# On the mean nearest-neighbour distance, formation energy and density of states near the Fermi level of crystals of space group C2/m

Each of the 7 crystals of space group C2/m in the table has been treated with PBE in GPAW 26.7.0, and the mean nearest-neighbour distance, formation energy and density of states near the Fermi level given there are the results of these calculations.

```
crystal    mean nearest-neighbour distance (Å)  formation energy (eV/atom)  DOS within 0.2 eV of the Fermi level (states/eV per atom)
Pt2RhTe6                                2.6838                     −0.4151                                                       0.25
Ti2Ta3C5                                2.1909                     −0.8050                                                       0.31
NiCu5                                   2.5398                      0.0081                                                       0.40
Ti2SiTe6                                2.7496                     −0.4423                                                       0.48
Ni3Bi4                                  2.7326                      0.0154                                                       0.49
Co2SiGe                                 2.3439                     −0.3403                                                       0.50
Ni3Ag2Sn2                               2.5928                      0.0518                                                       0.64
```

Within this set, Ti2SiTe6 shows the largest mean nearest-neighbour distance and Ti2Ta3C5 the smallest. No clear relation between formation energy and mean nearest-neighbour distance emerges from this table.